The table below lists the maximum gap near the Fermi level and change in volume per atom of 8 point defects in crystals that contain zinc. All values were calculated with r2SCAN0 in the unnamed code.

\begin{tabular}{lrrrr}
\hline
crystal & crystal structure & defect & max. gap near the Fermi level (eV) & change in volume (\%) \\
\hline
ZnTe & P6\_422 & Hg-doped, cell of 24 atoms & 2.088 & 1.600 \\
Cu2ZnSnS4 & I-4 & Ru-doped, cell of 40 atoms & 1.836 & -0.110 \\
ZnGa2O4 & spinel & Cd-doped, cell of 56 atoms & 5.560 & 1.306 \\
ZnS & P6\_3mc & Hg-doped, cell of 32 atoms & 4.048 & 1.699 \\
ZnCdSi2As4 & I-4 & Hg-doped, cell of 64 atoms & 2.636 & 0.632 \\
InGaZnO4 & R3m & Fe-doped, cell of 49 atoms & 4.075 & 0.310 \\
ZnGeAs2 & I-42d & Nb-doped, cell of 40 atoms & 2.015 & 0.824 \\
ZnCu2SiTe4 & I-42m & Hg-doped, cell of 32 atoms & 1.804 & 1.223 \\
\hline
\end{tabular}

The maximum gap near the Fermi level ranges from 1.804 eV for Hg-doped ZnCu2SiTe4 to 5.560 eV for Cd-doped ZnGa2O4. The change in volume per atom does not follow the maximum gap near the Fermi level in any evident way.